Computed bulk modulus, transverse speed of sound, shear modulus and Poisson's ratio in crystals of space group P4/mmm

This table holds the bulk modulus, transverse speed of sound, shear modulus and Poisson's ratio of 13 crystals of space group P4/mmm. All values were computed in MACE at the MACE-MPA-0 level.

```
crystal,bulk modulus (GPa),transverse speed of sound (km/s),shear modulus (GPa),Poisson's ratio
AlAg,76.7,1.44,13.8,0.41
Cd2AgCCl,67.2,1.86,22.6,0.35
AgPd,105.8,1.86,37.0,0.34
GaInAs2,67.0,2.14,29.8,0.31
CdFeCo2,144.1,2.79,68.3,0.30
Fe3Ni4Pt,202.3,2.92,88.6,0.31
NiMoSi2,251.8,2.99,62.0,0.39
Al5Ni,100.5,3.07,33.6,0.35
SrZrSeO2,99.0,3.21,50.8,0.28
CsLaHf2O6,169.2,3.29,89.6,0.27
ZrHfV2N4,234.4,3.50,102.5,0.31
Ba2NbFeO6,138.2,3.55,77.6,0.26
TiCrC2,263.4,5.28,156.0,0.25
```

The transverse speed of sound ranges from 1.44 km/s for AlAg up to 5.28 km/s for TiCrC2. Crystals with a higher shear modulus mostly have a higher transverse speed of sound as well, though not in every case. Compare CdFeCo2 and Al5Ni: the shear modulus is 68.3 GPa for CdFeCo2 and 33.6 GPa for Al5Ni, while the transverse speed of sound is 2.79 km/s and 3.07 km/s. So here the higher shear modulus goes with the lower transverse speed of sound. Taking only the 3 crystals that contain silver, the mean transverse speed of sound comes to 1.72 km/s, against 3.27 km/s for the remaining ones.